In this section we compare 9 crystals of the CsCl type. With PBE in GPAW 26.7.0, we calculate their product of resistivity and mean free path, mean nearest-neighbour distance and density, which the table lists.

\begin{tabular}{lrrr}
\hline
crystal & resistivity × mean free path (×10⁻¹⁶ Ω m²) & mean nearest-neighbour distance (Å) & density (g/cm³) \\
\hline
BaZn & 14.2 & 3.558 & 4.85 \\
ScCu & 9.9 & 2.823 & 5.20 \\
LiAg & 10.0 & 2.755 & 5.92 \\
TiMo & 3.7 & 2.741 & 7.53 \\
LiPb & 8.6 & 3.085 & 7.87 \\
NbFe & 6.7 & 2.659 & 8.53 \\
GaCo & 14.8 & 2.504 & 8.84 \\
CuPd & 9.5 & 2.615 & 10.25 \\
HfOs & 25.2 & 2.822 & 17.70 \\
\hline
\end{tabular}

In this table, the density and the product of resistivity and mean free path show no clear relation. At 25.2 ×10⁻¹⁶ Ω m², the product of resistivity and mean free path of HfOs is the largest product of resistivity and mean free path in the table. The smallest product of resistivity and mean free path belongs to TiMo, with 3.7 ×10⁻¹⁶ Ω m².